## Calculated maximum atomic spin moment and maximum gap near the Fermi level of point defects in crystals that contain oxygen

The values in this table come from r2SCAN calculations in the unnamed code and cover the maximum atomic spin moment and maximum gap near the Fermi level of 12 point defects in crystals that contain oxygen. The crystal structures come from a prior relaxation with PBEsol.

```
crystal    crystal structure                                                            defect  max. spin moment of an atom (μB)  max. gap near the Fermi level (eV)
Cr2O3                   R-3c                                      Cr vacancy, cell of 39 atoms                               2.3                                 1.6
MgCoO2                    Pc                                 Mg interstitial, cell of 33 atoms                               2.4                                 0.5
LaSc2RuO6                 R3                                         P-doped, cell of 40 atoms                               0.7                                 0.9
Ta3VO10                   Pm                                                            2.5% N                               0.6                                 1.1
AgMo2BiO8                I-4                                        Pb-doped, cell of 48 atoms                               0.1                                 2.1
Ni3TeO6                   R3                                        Cl-doped, cell of 40 atoms                               1.6                                 0.5
MgMn4O6                  P-1                                  F interstitial, cell of 34 atoms                               3.9                                 0.6
ZrTiPb2O6               Pmm2                               Ti-on-Pb antisite, cell of 30 atoms                               0.8                                 2.1
Cu2O                   Pn-3m                                        Mn-doped, cell of 24 atoms                               3.4                                 0.5
MgHfTiO5                Amm2                                        Ta-doped, cell of 48 atoms                               0.3                                 3.4
ZnO                 wurtzite                                                           12.5% N                               0.4                                 0.9
TiO2                    Imma  V-doped, +3% biaxial strain in the (100) plane, cell of 30 atoms                               0.8                                 1.8
```

The largest maximum atomic spin moment belongs to the F interstitial in MgMn4O6 (3.9 μB), the smallest to Pb-doped AgMo2BiO8 (0.1 μB). Ranking the crystals by maximum atomic spin moment and by maximum gap near the Fermi level gives broadly opposite orders, with a larger maximum atomic spin moment usually meaning a smaller maximum gap near the Fermi level. Counter to this tendency, the maximum gap near the Fermi level of the Ti-on-Pb antisite in ZrTiPb2O6 (2.1 eV) is larger than that of ZnO with 12.5% N (0.9 eV), even though the maximum atomic spin moment of the Ti-on-Pb antisite in ZrTiPb2O6 is larger (0.8 μB vs 0.4 μB).